For 15 crystals that contain hafnium, the density and volume per atom were computed with PET-OMAD-S. The program used was UPET. The table summarises the results.

```
crystal	density (g/cm³)	volume per atom (Å³)
HfTiMo2Si4 (C2/m)	7.3	15.147
Hf4Ta5NbSi6 (P3)	11.7	16.627
HfCu4S4 (I-42m)	5.9	17.635
Zr2HfCN2 (C2)	9.3	11.952
HfTi2Si3 (Cmmm)	6.5	15.253
HfTi2TaNb2N6 (Pmm2)	9.7	10.309
Hf3AlB8 (P6/mmm)	9.5	9.463
HfTaB2 (P4/mmm)	12.4	12.730
HfTi3Se8 (P-43m)	6.2	21.143
HfTiSi2Ge2 (F222)	7.6	15.667
ZrHfSi2 (P2_1/c)	8.0	17.001
Hf3Sb (P6_3/mmc)	13.1	20.899
HfSi (Pnma)	10.3	16.727
Hf7V (P-6m2)	13.1	20.679
Hf3W4Si5 (Cm)	12.0	16.305
```

The volume per atom ranges from 9.463 Å³ for Hf3AlB8 to 21.143 Å³ for HfTi3Se8. For the crystals listed, volume per atom and density appear to be unrelated. The density of a crystal is its mean atomic mass divided by its volume per atom. With the mass in u and the volume in Å³, multiplying the result by 1.6605 gives the density in g/cm³.